### Calculated ionisation energy, electron affinity and band gap for films with (100) faces

Each row is one of 21 films with (100) faces. The columns hold the ionisation energy, electron affinity and band gap. We calculated them in VASP 6.6.1 with r2SCAN. The crystal structures were relaxed beforehand with a different method, PBEsol.

| crystal | crystal structure | film | ionisation energy (eV) | electron affinity (eV) | band gap (eV) |
|---|---|---|---|---|---|
| AlGaInBiSb4(100) | I-4 | 12.8 Å | 5.1 | 4.33 | 0.73 |
| Sc2AlN3(100) | C2/m | 9.2 Å | 4.2 | 3.03 | 1.18 |
| MgSiN2(100) | Pna2_1 | 13.2 Å | 5.0 | 2.28 | 2.70 |
| ZrSiO4(100) | I-4m2 | 7.4 Å | 6.1 | 2.34 | 3.72 |
| NaAlSi(100) | P4/nmm | 4.1 Å | 3.3 | 2.66 | 0.60 |
| HfO2(100) | Pca2_1 | 10.4 Å | 7.5 | 2.85 | 4.65 |
| MgZnHg3Te5(100) | Imm2 | 6.8 Å | 5.2 | 3.88 | 1.27 |
| AlGa4P5(100) | I-4m2 | 3.9 Å | 5.9 | 3.71 | 2.20 |
| Ga2BSb2As(100) | Imm2 | 7.9 Å | 4.6 | 4.33 | 0.24 |
| CsHF2(100) | I4/mcm | 6.1 Å | 8.0 | 0.71 | 7.32 |
| YAgTe2(100) | P-42_1m | 3.5 Å | 5.2 | 4.06 | 1.14 |
| SnSiO4(100) | Pmn2_1 | 8.9 Å | 6.7 | 5.71 | 0.97 |
| ZnCd4Se2S3(100) | Imm2 | 4.1 Å | 6.1 | 3.59 | 2.56 |
| Si3GeC2(100) | Imm2 | 6.4 Å | 5.3 | 4.81 | 0.51 |
| Ag2GeS3(100) | Cmc2_1 | 11.7 Å | 5.8 | 4.34 | 1.44 |
| NbAlO4(100) | C2/m | 17.4 Å | 8.0 | 4.38 | 3.62 |
| Rb2CdCl4(100) | I4/mmm | 5.2 Å | 6.7 | 2.43 | 4.26 |
| AlB2N3(100) | I-4m2 | 8.1 Å | 5.6 | 3.76 | 1.80 |
| AgIO4(100) | I-42m | 10.4 Å | 6.9 | 6.30 | 0.63 |
| MgGeO3(100) | C2/m | 12.4 Å | 8.3 | 4.72 | 3.58 |
| IrSbTe(100) | Pca2_1 | 9.6 Å | 4.9 | 4.65 | 0.22 |

The highest ionisation energy belongs to MgGeO3(100) (8.3 eV). The lowest ionisation energy belongs to NaAlSi(100) (3.3 eV). Compare the ionisation energy with the band gap. On the whole, a higher ionisation energy comes with a larger band gap. Compare AgIO4(100) with MgSiN2(100). The ionisation energy is 6.9 eV for AgIO4(100) and 5.0 eV for MgSiN2(100). By the tendency, you would expect the opposite of what we find: the band gap of AgIO4(100) is smaller, 0.63 eV against 2.70 eV. The 6 crystals that contain oxygen have a mean ionisation energy of 7.2 eV. For the others the mean is 5.4 eV.